**Point defects in crystals that contain oxygen: maximum gap near the Fermi level and change in volume per atom**

Below are 14 point defects in crystals that contain oxygen. For each, maximum gap near the Fermi level and change in volume per atom were computed with PBEsol in the unnamed code.

| crystal | crystal structure | defect | max. gap near the Fermi level (eV) | change in volume (%) |
|---|---|---|---|---|
| ZnO | wurtzite | Sb-doped, cell of 36 atoms | 1.101 | 3.29 |
| SiO2 | P4_2/mnm | Re-doped, cell of 48 atoms | 2.084 | 2.50 |
| LaAlO3 | Imma | Ge-doped, cell of 40 atoms | 3.663 | 0.51 |
| YGaO3 | P6_3cm | Cd-doped, cell of 30 atoms | 2.717 | 2.47 |
| ZrO2 | Pca2_1 | 12.5% Cd | 3.758 | 1.76 |
| MgO2 | Pa-3 | 6.25% B | 2.188 | 3.40 |
| MgSnO3 | R-3 | 25% Al | 3.012 | -3.72 |
| TiO2 | I4_1/amd | Sc-doped, cell of 30 atoms | 2.238 | 1.72 |
| Li2ScInO4 | I-4m2 | Na-doped, cell of 32 atoms | 2.899 | 1.78 |
| MgZn4O5 | C2/m | Ni-doped, cell of 30 atoms | 0.934 | -0.57 |
| GeO2 | P4_2/mnm | Pt-doped, cell of 24 atoms | 1.237 | 1.98 |
| Zr2HfTiO8 | P2 | S-doped, cell of 48 atoms | 2.429 | 0.83 |
| LaVO4 | P2_1/c | Ti-doped, cell of 24 atoms | 3.291 | 1.19 |
| CdSnO3 | R-3 | Sb-doped, cell of 40 atoms | 0.911 | 0.91 |

The largest change in volume per atom belongs to MgO2 with 6.25% B (3.40 %), and the smallest change in volume per atom to MgSnO3 with 25% Al (-3.72 %). Maximum gap near the Fermi level and change in volume per atom show no clear relation in this table. Split the table. The 3 crystals that contain magnesium average -0.30 % in change in volume per atom, the remaining ones 1.72 %.